For 9 crystals of space group Cm, densities of states near the Fermi level were calculated with r2SCAN+D3(BJ), using VASP. The crystal structures were relaxed beforehand with r2SCAN. Unlike the other columns, mean atomic mass needs no calculation beyond the formula.

| crystal | mean atomic mass (u) | DOS within 0.2 eV of the Fermi level (states/eV per atom) |
|---|---|---|
| Zn3CuO4 | 40.46 | 0.52 |
| In4Ag5Sn | 111.73 | 0.32 |
| BaNaP6 | 43.27 | 0.18 |
| Al3SbPN | 41.28 | 0.13 |
| Si3GeC6 | 22.90 | 0.08 |
| Si3GeSnC3 | 38.95 | 0.06 |
| Ga3SbAs2P2 | 67.84 | 0.05 |
| Ga2InAsN2 | 59.53 | 0.03 |
| Si3Sn6Pb | 100.37 | 0.02 |

Zn3CuO4 has the highest density of states near the Fermi level in the table, 0.52 states/eV per atom, and Si3Sn6Pb the lowest, 0.02 states/eV per atom. In this table the mean atomic mass and the density of states near the Fermi level show no clear relation. 3 crystals here contain silicon. Their density of states near the Fermi level averages 0.05 states/eV per atom, against 0.21 states/eV per atom for the others.